Table of maximum atomic spin moment, formation energy, density of states near the Fermi level and lattice parameter a for 11 crystals with the Heusler structure. The calculations were done in VASP with PBE.

```
crystal	max. spin moment of an atom (μB)	formation energy (eV/atom)	DOS within 0.2 eV of the Fermi level (states/eV per atom)	a (Å)
CoAg2Sb	1.431	0.463	1.495	6.611
VCo2Pb	1.025	0.288	1.001	6.125
Cr2GaCo	2.213	0.163	1.128	5.890
MnInCu2	3.656	0.067	0.360	6.208
MnCd2Rh	3.731	0.057	0.657	6.502
Mn2FeIr	2.739	-0.029	0.901	5.876
Zn2RhRu	0.611	-0.062	1.321	6.053
MnFe2Ge	2.615	-0.119	1.042	5.690
MnNi2Ge	3.421	-0.235	0.674	5.810
MnCo2Ge	3.058	-0.259	0.327	5.732
MnAlPt2	3.764	-0.689	0.498	6.195
```

The density of states near the Fermi level of CoAg2Sb is highest in the table at 1.495 states/eV per atom, while that of MnCo2Ge is lowest at 0.327 states/eV per atom. Density of states near the Fermi level and maximum atomic spin moment tend to move in opposite directions here: where the density of states near the Fermi level is higher, the maximum atomic spin moment is mostly smaller. Not every pair follows it. For MnCd2Rh the density of states near the Fermi level is 0.657 states/eV per atom and for MnCo2Ge it is 0.327 states/eV per atom, but the maximum atomic spin moment of MnCd2Rh (3.731 μB) is larger than that of MnCo2Ge (3.058 μB). Mean density of states near the Fermi level: 0.637 states/eV per atom for the 7 crystals that contain manganese, 1.236 states/eV per atom for all others.